Calculated with PBE in CP2K, the minimum direct gap, ionisation energy and electron affinity of 13 films with (010) faces are set out below. The geometries were taken from an earlier relaxation with LDA.

```
crystal	crystal structure	film	minimum direct gap (eV)	ionisation energy (eV)	electron affinity (eV)
K2PtS2(010)	Immm	13.7 Å	1.1	3.96	3.349
MgZnO2(010)	Cm	6.5 Å	2.2	5.67	3.500
Ga3AlN4(010)	Cm	4.7 Å	1.6	5.46	3.905
Sb4Te3Se3(010)	Cm	6.2 Å	0.3	4.34	3.999
TiZnMoO6(010)	Cm	7.3 Å	2.6	6.88	4.316
Pt3Se4S2(010)	Cm	3.7 Å	0.4	4.62	4.415
TiO2(010)	Pbcn	10.9 Å	2.7	7.15	4.462
Ta2O5(010)	Cmmm	13.0 Å	2.2	5.53	4.465
LiSbSe2(010)	Cm	8.4 Å	0.2	4.97	4.761
PdPtSe2S2(010)	P2_1/c	5.6 Å	0.4	5.12	4.862
Si2GeN4(010)	P2_1/m	4.4 Å	0.8	5.94	5.236
ZrTi3O8(010)	Cmmm	9.8 Å	1.7	6.95	5.361
NbAlO4(010)	Cmmm	12.9 Å	1.5	7.17	5.629
```

On the whole, a larger minimum direct gap goes with a higher ionisation energy. MgZnO2(010) is an exception: its minimum direct gap is larger than that of NbAlO4(010) (2.2 eV against 1.5 eV), yet its ionisation energy is lower (5.67 eV against 7.17 eV).